## Density and mean nearest-neighbour distance of crystals of space group P-43m

The table below lists the density and mean nearest-neighbour distance of 16 crystals of space group P-43m, which I calculated with PBE in the unnamed plane-wave code.

```
crystal      density (g/cm³)  mean nearest-neighbour distance (Å)
Y4Sb2Te3               4.412                               3.0333
Y4Sb2Se3               4.214                               2.8975
Lu3ScAu4Sn4           10.471                               2.8536
Y4Sb2S3                3.762                               2.8274
Cu4Sn4AsP3             5.812                               2.7094
Zn3CdTe4               5.465                               2.7079
ZnCd3Se4               5.314                               2.5700
Si5Ge3                 3.451                               2.3958
Al3GaP4                2.728                               2.3840
Co4Cu5Si3              6.613                               2.3298
GeSn4C3                6.239                               2.3035
Ga4As3N                5.320                               2.2323
Be4SeS3                2.889                               2.1350
Ga4AsN3                5.730                               2.0789
MgZn3O4                4.810                               1.9911
Ga3AlN4                5.284                               1.9312
```

Comparing mean nearest-neighbour distance with density across these crystals gives no recognisable trend.